Table of lattice parameter c and mean nearest-neighbour distance for crystals of space group I-4

The lattice parameter c and mean nearest-neighbour distance of 8 crystals of space group I-4 are tabulated below. I obtained them from calculations with PBE+D4, carried out in CP2K 2026.2.

\begin{tabular}{lrr}
\hline
crystal & c (Å) & mean nearest-neighbour distance (Å) \\
\hline
Al4As2PN & 10.37 & 2.1221 \\
Ga4As2PN & 10.51 & 2.1639 \\
Li2CdSiSe4 & 11.12 & 2.4012 \\
In4As2PN & 11.44 & 2.3684 \\
ZnIn2Se4 & 11.55 & 2.5237 \\
Ga2CdTe4 & 11.86 & 2.6763 \\
In2CdTe4 & 12.49 & 2.8303 \\
Tl2CdTe4 & 12.80 & 2.8714 \\
\hline
\end{tabular}

Sorting the table by mean nearest-neighbour distance puts most crystals in a similar order by lattice parameter c, so a larger mean nearest-neighbour distance usually means a larger lattice parameter c. Not every crystal fits. Compared with In4As2PN, Li2CdSiSe4 has a larger mean nearest-neighbour distance (2.4012 Å versus 2.3684 Å) but a smaller lattice parameter c (11.12 Å versus 11.44 Å).